Calculated outward shift of the neighbours, defect formation energy and maximum shift of a host atom for silicon vacancies

The table holds calculated outward shift of the neighbours, defect formation energy and maximum shift of a host atom for 10 silicon vacancies. All runs used MACE-MPA-0 in MACE 0.3.16.

\begin{tabular}{lrrrrr}
\hline
crystal & crystal structure & defect & mean outward shift of neighbours (Å) & defect formation energy (eV) & max. shift of a host atom (Å) \\
\hline
Si3Ge3N8 & Imm2 & Si vacancy (4-fold site), cell of 27 atoms & 0.316 & 7.976 & 0.543 \\
SiGe & Cm & Si vacancy (site 3 of 4), cell of 31 atoms & -0.360 & 1.767 & 0.450 \\
Si15Ge & Cm & Si vacancy (site 7 of 15), cell of 47 atoms & -0.535 & 2.197 & 1.877 \\
Si5SnC6 & P3m1 & Si vacancy (site 1 of 5), cell of 35 atoms & 0.306 & 5.605 & 0.326 \\
Si11Ge & P3m1 & Si vacancy (site 3 of 11), cell of 47 atoms & -0.226 & 2.772 & 0.358 \\
Si3Ge & R3m & Si vacancy (next to 1 Ge and 3 Si), cell of 27 atoms & -0.243 & 2.538 & 0.344 \\
TaW2Si6 & C2/m & Si vacancy (next to 5 Si and 5 W), cell of 26 atoms & -0.030 & 1.922 & 0.117 \\
Si & C2/m & Si vacancy (site 2 of 4), cell of 47 atoms & -0.139 & 2.602 & 0.300 \\
SiC & zinc blende & Si vacancy, cell of 31 atoms & 0.205 & 5.579 & 0.205 \\
SiGe2Sn & P-4m2 & Si vacancy, cell of 31 atoms & -0.326 & 1.173 & 0.368 \\
\hline
\end{tabular}

I find the highest defect formation energy for the Si vacancy in Si3Ge3N8 (7.976 eV) and the lowest for the Si vacancy in SiGe2Sn (1.173 eV). As a rule, the outward shift of the neighbours is larger where the defect formation energy is higher, with some exceptions. I note an exception in the Si vacancy in Si15Ge and the Si vacancy in SiGe2Sn. The defect formation energy is 2.197 eV for the Si vacancy in Si15Ge and 1.173 eV for the Si vacancy in SiGe2Sn, and the outward shift of the neighbours is -0.535 Å and -0.326 Å, so the outward shift of the neighbours of the Si vacancy in Si15Ge is smaller.

The defects are neutral, and their energies are for atoms exchanged with the pure elements.